Effective electron mass, effective hole mass and band gap: calculated values for crystals that contain barium

This table gives calculated values of the effective electron mass, effective hole mass and band gap for 6 crystals that contain barium, obtained with PW91 in SIESTA. Before these calculations, the structures had been relaxed with a different method, PBE.

```
crystal        structure  electron mass (mₑ)  hole mass (mₑ)  band gap (eV)
BaHfAl2O6           Imm2               1.605            1.17            3.9
BaZrAl2O6            R32               0.871            1.10            3.0
BaCdSeO               Pm               0.257            0.49            0.5
Ba2ZnCdSe2O2          Pm               0.284            0.53            0.5
Ba3Zr2HfO9         P-3m1               0.492            1.22            3.2
Ba4ZnCd3Se4O4         Pm               0.284            0.42            0.6
```

Crystals with a larger effective hole mass tend to have a larger band gap. Ba2ZnCdSe2O2 and Ba4ZnCd3Se4O4 run against this tendency. Although the effective hole mass of Ba2ZnCdSe2O2 is larger, 0.53 mₑ as against 0.42 mₑ, its band gap (0.5 eV) is smaller than that of Ba4ZnCd3Se4O4 (0.6 eV).